## Density of states near the Fermi level and formation energy across a set of crystals that contain niobium

GPAW 26.7.0 was used with r2SCAN to calculate density of states near the Fermi level and formation energy. The calculations cover 6 crystals that contain niobium. The table below gives the results. The column for mean atomic mass does not come from the calculations. It is derived from the formula of each crystal.

```
crystal      structure  DOS within 0.2 eV of the Fermi level (states/eV per atom)  mean atomic mass (u)  formation energy (eV/atom)
Nb3Ga       Cu3Au type                                                        1.1                  87.1                     -0.1826
ZrNbC2            Pmmn                                                        0.3                  52.0                     -0.8973
Zr2HfNbSi4          Pm                                                        0.4                  70.8                     -0.8523
ZrNb2N3          P-3m1                                                        0.4                  53.2                     -1.3979
HfNbGe2           R-3m                                                        0.5                 104.2                     -0.4257
TaNb3P4           C2/m                                                        0.7                  72.9                     -0.6820
```

Crystals with a higher mean atomic mass mostly have a higher formation energy as well. ZrNb2N3 and ZrNbC2 are an example of an exception. Although the mean atomic mass of ZrNb2N3 is higher, at 53.2 u against 52.0 u, its formation energy is lower, at -1.3979 eV/atom against -0.8973 eV/atom. Of the crystals in the table, 3 contain zirconium. Their mean formation energy is -1.0492 eV/atom. For the rest the mean is -0.4301 eV/atom.